### Table of band gap, lattice parameter a and density for crystals of space group I4_1/a

Calculated data: band gap, lattice parameter a and density of 11 crystals of space group I4_1/a. Method: PBE. Program: CP2K. Unlike the other columns, the mean atomic mass is derived from the formula.

```
crystal,band gap (eV),a (Å),mean atomic mass (u),density (g/cm³)
NiCu2O4,0.00,5.23,35.7,5.88
NiAg2O4,0.00,5.51,48.3,6.61
SrWO4,4.52,5.49,55.9,6.05
BiVO4,2.14,5.19,54.0,6.75
BaTeO4,2.39,5.79,54.8,5.06
ZrSnO4,2.95,5.15,45.7,6.35
BaWO4,4.82,5.69,64.2,6.13
CaSeO4,2.88,5.13,30.5,3.84
NiAu2O4,0.00,5.56,73.8,9.96
LuVO4,2.49,5.01,48.3,6.88
WPbO4,3.45,5.52,75.8,8.05
```

Mean atomic mass and lattice parameter a tend to rise together. Where the mean atomic mass is higher, the lattice parameter a is mostly larger. Compare WPbO4 with BaTeO4. WPbO4 has the higher mean atomic mass (75.8 u against 54.8 u), but its lattice parameter a is smaller (5.52 Å against 5.79 Å).

Band gaps here are from PBE, which usually underestimates them.